The table gives calculated values for 7 crystals that contain ruthenium. It shows the bulk modulus, transverse speed of sound and elastic constant C33. We used MACE-MPA-0 in MACE 0.3.16 for all of them.

| crystal | structure | bulk modulus (GPa) | transverse speed of sound (km/s) | C33 (GPa) |
|---|---|---|---|---|
| NiRu5 | P-6m2 | 304 | 3.864 | 514.2 |
| TiRu2Mo | P4/mmm | 261 | 3.259 | 438.2 |
| GaRu2 | P6_3/mmc | 257 | 1.955 | 403.9 |
| CuRu3 | P-6m2 | 255 | 3.312 | 410.6 |
| Nb2RuC | P6_3/mmc | 222 | 2.794 | 318.8 |
| LaRu3As2 | P6/mmm | 155 | 2.826 | 328.6 |
| NiAg2Ru | R3m | 132 | 2.151 | 203.0 |

In most cases, a higher bulk modulus goes with a higher elastic constant C33. There may be exceptions. An exception is GaRu2. Its bulk modulus is higher than that of CuRu3, at 257 GPa against 255 GPa. Its elastic constant C33 is lower, though, at 403.9 GPa against 410.6 GPa. NiRu5 has the highest bulk modulus in the table, at 304 GPa. NiAg2Ru has the lowest bulk modulus, at 132 GPa.